Here we look at 10 films that contain titanium. For each one, the table gives the mean nearest-neighbour distance and surface energy, calculated with MEAM using LAMMPS 22 Jul 2025.

```
crystal          crystal structure    film  mean nearest-neighbour distance (Å)  surface energy (J/m²)
TiNi3(0001)               P6_3/mmc  10.3 Å                               2.5055                  2.101
Ti2Pd3(001)                   Cmcm   6.8 Å                               2.6739                  2.168
TiAl2Ni3(11-20)              P-3m1   6.1 Å                               2.4590                  1.901
TiAlN2(11-20)                 R-3m   5.8 Å                               2.0163                  2.584
TiAlNi2(110)               Heusler   4.1 Å                               2.5004                  1.927
TiPt3(111)              Cu3Au type   6.8 Å                               2.7796                  2.225
TiAl4Ni(010)                  Amm2   7.8 Å                               2.6169                  1.429
TiCo(110)                CsCl type   6.2 Å                               2.5108                  2.857
TiAl2Ni(100)                I4/mmm   4.3 Å                               2.6341                  0.986
TiPt(100)                     Pmma  13.7 Å                               2.7689                  2.516
```

Among these crystals, the mean nearest-neighbour distance is largest for TiPt3(111), where it reaches 2.7796 Å. It is smallest for TiAlN2(11-20), at 2.0163 Å. Sorting the crystals by surface energy does not bring any order into the mean nearest-neighbour distance. In this table, the two properties are not clearly related.